**Young's modulus, elastic constant C44 and band gap for a set of crystals of four elements**

The table below lists the Young's modulus, elastic constant C44 and band gap of 16 crystals of four elements, all calculated with PBE in CP2K. Calculations like these do not tell us whether all of these crystals can actually be made, and some of them exist only on paper.

| crystal | structure | Young's modulus (GPa) | C44 (GPa) | band gap (eV) |
|---|---|---|---|---|
| TiWSeS | P3m1 | 220.89 | 129 | 0.000 |
| B3BiSbAs | P3m1 | 189.64 | 74 | 0.409 |
| YGa2InN4 | P-42m | 132.36 | 60 | 0.790 |
| PbSbPO6 | P312 | 130.39 | 39 | 2.036 |
| Ca6SnPbO2 | Fm-3m | 102.02 | 49 | 0.000 |
| LiRePb2O6 | Fm-3m | 96.68 | 51 | 1.379 |
| LaScIn2O6 | P-6m2 | 74.94 | 34 | 1.187 |
| CdSnSeS | P4/mmm | 71.30 | 21 | 0.000 |
| BaSrZn2Ge2 | P-6m2 | 70.19 | 23 | 0.000 |
| HfCu2HgS4 | I-42m | 45.76 | 19 | 0.512 |
| Cs2AgAsCl6 | Fm-3m | 26.20 | 11 | 1.266 |
| BaCa2AsP | P4mm | 25.90 | 4 | 1.633 |
| LiCuHBr | R3m | 25.38 | 6 | 2.090 |
| SrLi3ScTe4 | P-43m | 17.85 | 5 | 1.867 |
| LiCSN | P6_3mc | 14.13 | 4 | 4.378 |
| CsTlBrCl | P4mm | 12.28 | 2 | 2.983 |

On the whole, a higher elastic constant C44 goes along with a higher Young's modulus in this set. This does not hold for LiRePb2O6 and PbSbPO6: the elastic constant C44 of LiRePb2O6 is higher (51 GPa compared with 39 GPa), but its Young's modulus is lower, 96.68 GPa against 130.39 GPa.